Volume per atom, minimum direct gap and density across crystals of four elements

For 10 crystals of four elements I calculated the volume per atom, minimum direct gap and density with PBE+D3(BJ), using VASP. The results are in the table below. Mean atomic masses are not from the calculations but from the formulas.

\begin{tabular}{lrrrrr}
\hline
crystal & structure & volume per atom (Å³) & mean atomic mass (u) & minimum direct gap (eV) & density (g/cm³) \\
\hline
SiGeN2F2 & Cmmm & 10.233 & 27.79 & 1.854 & 4.509 \\
PtSn3Se3S5 & Pm & 22.290 & 79.04 & 0.684 & 5.888 \\
CdGeCl2O2 & Pmm2 & 17.520 & 47.99 & 0.967 & 4.548 \\
ZrHfSe3S3 & Pm & 21.538 & 75.35 & 0.424 & 5.809 \\
Mg3Ga2Cl2O5 & I4/mmm & 13.355 & 30.27 & 2.158 & 3.764 \\
AlAgBr2Cl2 & Cm & 24.528 & 60.93 & 2.558 & 4.125 \\
ZrPtSe2S2 & P3m1 & 21.914 & 84.73 & 0.907 & 6.420 \\
AlGaSbAs & R3m & 25.738 & 73.35 & 0.403 & 4.732 \\
ZrZnBr2O2 & P4mm & 17.856 & 58.07 & 1.545 & 5.400 \\
AlAuBr2Cl2 & Cm & 25.900 & 75.78 & 1.325 & 4.858 \\
\hline
\end{tabular}

The largest minimum direct gap in the table belongs to AlAgBr2Cl2 (2.558 eV), the smallest to AlGaSbAs (0.403 eV). I see a general tendency for a higher density to go with a smaller minimum direct gap. One case against the trend: for ZrPtSe2S2 the density is 6.420 g/cm³ and the minimum direct gap is 0.907 eV, for AlGaSbAs the density is 4.732 g/cm³ and the minimum direct gap is 0.403 eV. The higher density here comes with the larger minimum direct gap. I also found ZrZnBr2O2 and CdGeCl2O2 going against it. With 5.400 g/cm³ against 4.548 g/cm³, ZrZnBr2O2 has a higher density than CdGeCl2O2, while its minimum direct gap of 1.545 eV is larger than that of CdGeCl2O2, which is 0.967 eV. Averaged over the 3 crystals that contain selenium, the minimum direct gap is 0.672 eV, against 1.544 eV for the rest.